### Computed values of maximum atomic spin moment and substitution energy for gallium-doped crystals that contain oxygen

Calculations with PBEsol in VASP 6.6.1 yield the maximum atomic spin moment and substitution energy of 17 gallium-doped crystals that contain oxygen, which the table collects.

| crystal | crystal structure | defect | max. spin moment of an atom (μB) | substitution energy (eV) |
|---|---|---|---|---|
| Mg2TiSiO6 | R3 | Ga-doped, cell of 40 atoms | 0.07 | 4.81 |
| TiO2 | Fd-3m | Ga-doped, cell of 24 atoms | 0.09 | 6.15 |
| ZrHfGe2O8 | I-4 | Ga-doped, cell of 24 atoms | 0.10 | 1.62 |
| HfGeO4 | I4_1/a | Ga-doped, cell of 24 atoms | 0.10 | 1.63 |
| Zn2SiO4 | I-42d | Ga-doped, cell of 28 atoms | 0.10 | 5.27 |
| Ti2ZnCdO6 | R3 | Ga-doped, cell of 40 atoms | 0.11 | 0.43 |
| ZrTi3O8 | Pm | Ga-doped, cell of 24 atoms | 0.15 | 6.27 |
| Ba2ZnGe2O7 | P-42_1m | Ga-doped, cell of 24 atoms | 0.16 | 2.14 |
| CaSiSnO5 | C2/c | Ga-doped, cell of 32 atoms | 0.17 | 5.39 |
| LiTaGeO5 | C2/c | Ga-doped, cell of 32 atoms | 0.18 | 1.79 |
| SiO2 | C2/c | Ga-doped, cell of 24 atoms | 0.20 | 5.64 |
| Al2SiO5 | P-1 | Ga-doped, cell of 32 atoms | 0.23 | 5.27 |
| MgSnO2 | P2_1/m | Ga-doped, cell of 32 atoms | 0.23 | 0.73 |
| ScInSi2O7 | C2 | Ga-doped, cell of 33 atoms | 0.32 | 5.61 |
| WSnO4 | P2_13 | Ga-doped, cell of 24 atoms | 0.43 | 1.15 |
| Ba3TiFe2O9 | P-3m1 | Ga-doped, cell of 30 atoms | 3.94 | -0.47 |
| MnSi2O5 | C2/c | Ga-doped, cell of 32 atoms | 4.38 | 3.11 |

The table shows no clear relation between maximum atomic spin moment and substitution energy. With 4.38 μB, Ga-doped MnSi2O5 has the largest maximum atomic spin moment of all, while the maximum atomic spin moment of Ga-doped Mg2TiSiO6, 0.07 μB, is the smallest in the table.

The defects carry no charge, and atoms removed or added are exchanged with the pure elements.